The table lists the formation energy, longitudinal speed of sound, lattice parameter a and Debye temperature of 8 crystals of space group P312. All values were calculated with PET-MAD-S 1.6 in UPET.

| crystal | formation energy (eV/atom) | longitudinal speed of sound (km/s) | a (Å) | elastic Debye temperature (K) |
|---|---|---|---|---|
| Ti6V3WSi6 | -0.772 | 7.22 | 7.327 | 582 |
| LiZnAlF6 | -3.314 | 6.45 | 4.836 | 548 |
| NbAl10W | -0.208 | 6.41 | 4.908 | 490 |
| Ta6CN2 | -0.952 | 5.14 | 5.344 | 393 |
| Nb6CN2 | -0.915 | 6.36 | 5.365 | 445 |
| Ta4CN | -0.875 | 5.25 | 5.361 | 399 |
| Ta6C2N | -0.819 | 5.33 | 5.378 | 407 |
| Ti6VW3Si6 | -0.681 | 6.51 | 7.365 | 505 |

Ti6V3WSi6 has the highest Debye temperature in the table, at 582 K. Ta6CN2 has the lowest, at 393 K. In this table, the longitudinal speed of sound tends to be higher where the Debye temperature is higher. LiZnAlF6 has a higher Debye temperature than Ti6VW3Si6, at 548 K against 505 K. Yet its longitudinal speed of sound is lower, at 6.45 km/s against 6.51 km/s. Split the table into the 4 crystals that contain carbon and the rest. The mean Debye temperature is 411 K for the first group and 531 K for the second.